Let's start with the table. It holds the Young's modulus, formation energy and maximum zone-centre phonon frequency without LO shift of 15 crystals that contain scandium, all computed with PBE in the unnamed plane-wave code.

| crystal | structure | Young's modulus (GPa) | formation energy (eV/atom) | max. phonon at Γ, no LO shift (cm⁻¹) |
|---|---|---|---|---|
| LaSc2GaO6 | R3 | 167.3 | −3.0263 | 636.56 |
| ScAlO3 | P4/mbm | 299.3 | −3.0089 | 850.58 |
| LuSc3Al2Ga2O12 | R3 | 206.1 | −2.9041 | 681.81 |
| ScAlO3 | cubic perovskite | 320.7 | −2.8230 | 836.63 |
| YSc2N3 | C2/m | 327.4 | −1.7817 | 599.23 |
| Y2Sc3N5 | I4/mmm | 319.7 | −1.7587 | 624.76 |
| Sc6AlN7 | C2/m | 364.1 | −1.7410 | 631.03 |
| YSc4AlN6 | C2 | 328.3 | −1.6283 | 640.76 |
| Sc5InN6 | P2/m | 328.0 | −1.5025 | 622.59 |
| Sc4AlGaN6 | C2/m | 313.4 | −1.4125 | 658.59 |
| Sc5In2N7 | C2/m | 298.4 | −1.2300 | 602.33 |
| Y2ScInN4 | R-3m | 247.3 | −1.2091 | 567.49 |
| Sc3Ga2N5 | C2/m | 292.9 | −1.0757 | 590.64 |
| ScInN2 | P4/mmm | 276.3 | −0.7091 | 491.75 |
| ScAlIn2N4 | P2/m | 267.8 | −0.4761 | 616.49 |

- The maximum zone-centre phonon frequency without LO shift and the Young's modulus seem unrelated for these crystals, at least in any way the table makes clear.
- The Young's modulus is highest for Sc6AlN7 (364.1 GPa) and lowest for LaSc2GaO6 (167.3 GPa).
- Averaged over the 4 crystals that contain gallium, the Young's modulus is 244.9 GPa. Over the remaining crystals it is 307.0 GPa.
- LaSc2GaO6 (636.56 cm⁻¹) and Sc6AlN7 (631.03 cm⁻¹) are close in maximum zone-centre phonon frequency without LO shift. In Young's modulus they are clearly apart, at 167.3 GPa and 364.1 GPa.